Worked example with films that contain thorium: density of states near the Fermi level and maximum atomic spin moment

Below you will find 8 films that contain thorium. Their density of states near the Fermi level and maximum atomic spin moment were calculated with r2SCAN, and the unnamed code was the program used. As a preparation step, all crystal structures were relaxed with PBEsol.

| crystal | crystal structure | film | DOS within 0.2 eV of the Fermi level (states/eV per atom) | max. spin moment of an atom (μB) |
|---|---|---|---|---|
| ThFe2SiC(100) | Cmcm | 7.7 Å | 0.63 | 1.78 |
| ThFe2Si2(100) | I4/mmm | 4.0 Å | 0.58 | 1.62 |
| Th2Co3RuAs4(100) | – | 8 Å, Ru at the surface | 0.54 | 0.82 |
| Th5Mn4Pd6Si10(100) | – | 10 Å, Mn at the surface | 0.54 | 3.43 |
| ThCo2As2(100) | P4/nmm | 6.2 Å | 0.50 | 1.31 |
| Th2Co3NiAs4(100) | – | 8 Å, Ni at the surface | 0.50 | 0.91 |
| Th2CoN3(100) | Immm | 3.5 Å | 0.43 | 1.10 |
| ThCo2Si2(100) | I4/mmm | 4.0 Å | 0.42 | 0.00 |

As a general pattern, the maximum atomic spin moment tends to be larger where the density of states near the Fermi level is higher. Some crystals may not follow it. Exceptions do occur, such as Th2Co3RuAs4(100) compared with ThCo2As2(100). With 0.54 states/eV per atom against 0.50 states/eV per atom, Th2Co3RuAs4(100) has the higher density of states near the Fermi level, but its maximum atomic spin moment (0.82 μB) is smaller than that of ThCo2As2(100) (1.31 μB). If we average separately, the 5 crystals that contain cobalt reach a mean maximum atomic spin moment of 0.83 μB, and the rest reach 2.28 μB.